# Values of density of states near the Fermi level and change in volume per atom obtained for bromine-doped crystals

Calculations with PBEsol in VASP gave the density of states near the Fermi level and change in volume per atom of 12 bromine-doped crystals, which are collected in the table below.

\begin{tabular}{lrrrr}
\hline
crystal & crystal structure & defect & DOS within 0.4 eV of the Fermi level (states/eV per atom) & change in volume (\%) \\
\hline
ThN & rock salt & Br-doped, cell of 32 atoms & 0.425 & 2.729 \\
InAuTe2 & R3m & Br-doped, cell of 28 atoms & 0.228 & 1.896 \\
Mg6SeSO4 & P-3m1 & Br-doped, cell of 48 atoms & 0.050 & 1.889 \\
ScS & rock salt & Br-doped, cell of 32 atoms & 0.527 & 1.509 \\
MgSe2 & P6\_3/mmc & Br-doped, cell of 24 atoms & 0.225 & 1.108 \\
Zr2As3Se & P4mm & Br-doped, cell of 24 atoms & 0.278 & 0.663 \\
PdSe2 & Pa-3 & Br-doped, cell of 24 atoms & 0.537 & 0.427 \\
GeSb2Te4 & R-3m & Br-doped, cell of 28 atoms & 0.451 & 0.108 \\
PdTeSe & P3m1 & Br-doped, cell of 27 atoms & 0.431 & -0.056 \\
PtTe & R-3m & Br-doped, +1\% biaxial strain in the (0001) plane, cell of 28 atoms & 0.448 & -0.207 \\
LaTe & rock salt & Br-doped, cell of 32 atoms & 0.680 & -0.936 \\
Sc6NiTe2 & P-62m & Br-doped, cell of 27 atoms & 1.066 & -0.990 \\
\hline
\end{tabular}

- On the whole, where the density of states near the Fermi level was higher, the change in volume per atom was smaller.
- Compared with Br-doped MgSe2, Br-doped ThN had a higher density of states near the Fermi level, 0.425 states/eV per atom against 0.225 states/eV per atom, and yet a larger change in volume per atom, 2.729 % against 1.108 %, contrary to the tendency.
- Averaged over the 5 crystals that contain selenium, the density of states near the Fermi level was 0.304 states/eV per atom, and over the remaining ones 0.546 states/eV per atom.
- Of the crystals in the table, Br-doped Sc6NiTe2 had the highest density of states near the Fermi level, at 1.066 states/eV per atom, and Br-doped Mg6SeSO4 the lowest, at 0.050 states/eV per atom.